## Crystals of space group P-42m that contain tin: density and volume per atom

Using GPAW with PBEsol, the density and volume per atom were calculated for 12 crystals of space group P-42m that contain tin. The table below shows what came out. Unlike the other columns, the mean atomic mass needs no calculation of this kind. We can work it out from the formula alone.

| crystal | density (g/cm³) | volume per atom (Å³) | mean atomic mass (u) |
|---|---|---|---|
| SiGeSn2Te8 | 6.033 | 31.172 | 113.2 |
| Si5Sn2Pb | 4.761 | 25.506 | 73.1 |
| Ga2Au4Sn4BiSb | 10.018 | 23.936 | 144.4 |
| Si5GeSn2 | 3.951 | 23.664 | 56.3 |
| Si6GeSn | 3.397 | 21.991 | 45.0 |
| Si14SnPb | 3.422 | 21.809 | 44.9 |
| Si14GeSn | 2.886 | 21.020 | 36.5 |
| Si5Sn2C | 4.037 | 20.044 | 48.7 |
| Si14SnC | 2.822 | 19.265 | 32.7 |
| Si6SnC | 3.343 | 18.581 | 37.4 |
| LiMgPdSn | 6.334 | 16.803 | 64.1 |
| Si5SnC2 | 3.757 | 15.642 | 35.4 |

Of all the crystals in the table, SiGeSn2Te8 has the largest volume per atom, at 31.172 Å³, and Si5SnC2 has the smallest volume per atom, at 15.642 Å³. The volume per atom and the mean atomic mass tend to go together here. In most cases, a crystal whose volume per atom is larger also has a mean atomic mass that is higher, although there can be exceptions. Si14SnPb does not follow this pattern. Its volume per atom of 21.809 Å³ is larger than the 16.803 Å³ of LiMgPdSn, yet its mean atomic mass, 44.9 u, is lower than that of LiMgPdSn (64.1 u).